Calculated minimum direct gaps for crystals of space group I-4m2

Here are 7 crystals of space group I-4m2 with their minimum direct gaps, calculated with LDA using ABINIT. The crystal structures were relaxed with PBEsol before these calculations. The average atomic mass column needs no calculation beyond the formula itself.

```
crystal     minimum direct gap (eV)  mean atomic mass (u)
Al2GaN3                        3.26                 27.62
Al2GaP3                        1.71                 36.10
ZrHfSi2O8                      5.14                 37.82
Al2GaAs3                       1.10                 58.08
AlIn2P3                        1.15                 58.26
AlGa2SbAs2                     0.15                 73.01
Al2GaSb3                       0.60                 81.49
```

There is a tendency for a higher mean atomic mass to come with a smaller minimum direct gap. Compare ZrHfSi2O8 with Al2GaN3. The mean atomic mass of ZrHfSi2O8 is higher (37.82 u against 27.62 u), and still its minimum direct gap of 5.14 eV is larger than that of Al2GaN3, which is 3.26 eV. The series Al2GaN3 3.26 eV, Al2GaP3 1.71 eV, Al2GaAs3 1.10 eV, Al2GaSb3 0.60 eV replaces one element by the next one down its group, and each step lowers the minimum direct gap. In terms of minimum direct gap, the range runs from 0.15 eV for AlGa2SbAs2 up to 5.14 eV for ZrHfSi2O8.